Calculated maximum atomic spin moment and gap between filled and empty levels of 8 point defects in crystals that contain silicon. Method r2SCAN+D4, program unnamed.

```
crystal   crystal structure                                       defect  max. spin moment of an atom (μB)  gap between filled and empty levels (eV)
SiBiTe3                   –   Te-on-Bi antisite, sheet, cell of 30 atoms                              0.40                                     0.000
MgZnSiO4               Imma                 Zn vacancy, cell of 27 atoms                              0.20                                     0.000
Ba2SiO4                Pnma  Ba vacancy (20-fold site), cell of 27 atoms                              0.50                                     0.042
ZnSiN2               Pna2_1                   Ag-doped, cell of 32 atoms                              0.27                                     0.053
SiN2                   Pa-3                   Cl-doped, cell of 48 atoms                              0.27                                     0.269
BaSi2                  Pnma                                     3.12% Cl                              0.12                                     0.532
SiSe2                  Ibam                   Sb-doped, cell of 48 atoms                              0.20                                     0.549
Mg2SiO4               P-3m1                    F-doped, cell of 42 atoms                              0.12                                     1.571
```

Where maximum atomic spin moment is larger, gap between filled and empty levels is mostly smaller. Against the trend, Ag-doped ZnSiN2 has a larger maximum atomic spin moment than the Zn vacancy in MgZnSiO4, 0.27 μB against 0.20 μB, while its gap between filled and empty levels of 0.053 eV is larger than the 0.000 eV of the Zn vacancy in MgZnSiO4.